Point defects in crystals that contain tin and their distance to the site's neighbours and change in volume per atom

For 21 point defects in crystals that contain tin, the table gives the distance to the site's neighbours and change in volume per atom. These values come from calculations with r2SCAN, carried out in VASP.

| crystal | crystal structure | defect | mean distance to neighbours (Å) | change in volume (%) |
|---|---|---|---|---|
| SiSn | P-6m2 | 25% Pb | 2.7075 | 2.139 |
| SiGe2Sn3N8 | Pm | 6.25% S | 2.3161 | 4.450 |
| SiGeSn2 | P3m1 | 6.25% In | 2.6963 | -0.385 |
| SiGe2SnO8 | C2/m | 4.17% Cl | 2.3124 | 6.366 |
| SnSb | rock salt | Mg-doped, cell of 32 atoms | 3.0382 | -0.613 |
| TiSn3SeS7 | Cm | In-doped, cell of 24 atoms | 2.6324 | -0.078 |
| Si3Sn | P3m1 | Ga-doped, cell of 36 atoms | 2.3962 | -1.595 |
| Zr6AlSn | Pm-3 | Ge-doped, cell of 32 atoms | 3.0883 | -0.494 |
| Si3Ge8Sn5 | Pm | 6.25% P | 2.5278 | -0.311 |
| Si5Ge2SnC4 | R3 | As-doped, cell of 24 atoms | 2.3485 | 0.001 |
| GeSn5N8 | F-43m | 20% Sb | 2.0946 | 2.445 |
| Ag12Sn3Sb | Pmm2 | 8.33% Mg | 3.0024 | 0.736 |
| Cu2ZnSnSe4 | I-42m | Te-doped, cell of 32 atoms | 2.8710 | 2.728 |
| CdSnP2 | I-42d | Ge-doped, cell of 40 atoms | 2.3538 | -1.252 |
| SnC | P6_3mc | 25% N | 2.1872 | 1.089 |
| Si3Ge5Sn2 | C2 | 6.67% C | 2.1317 | -4.094 |
| SiGeSn | Pmm2 | 12.5% In | 2.7012 | -0.174 |
| Cu2AuSn | Amm2 | 12.5% Li | 2.7994 | 0.073 |
| TiSnPb2O6 | R3m | Bi-doped, cell of 30 atoms | 2.2121 | 1.824 |
| Nb3Sn | Pm-3n | Al-doped, cell of 32 atoms | 2.8853 | -0.814 |
| Si4Ge3Sn | P3m1 | As-doped, cell of 32 atoms | 2.4862 | 0.152 |

The distance to the site's neighbours spans from 2.0946 Å for GeSn5N8 with 20% Sb up to 3.0883 Å for Ge-doped Zr6AlSn. If we set the change in volume per atom against the distance to the site's neighbours, no clear pattern emerges for these crystals. Among the crystals, 9 contain germanium. Their mean distance to the site's neighbours is 2.4016 Å, whereas that of the others is 2.6812 Å.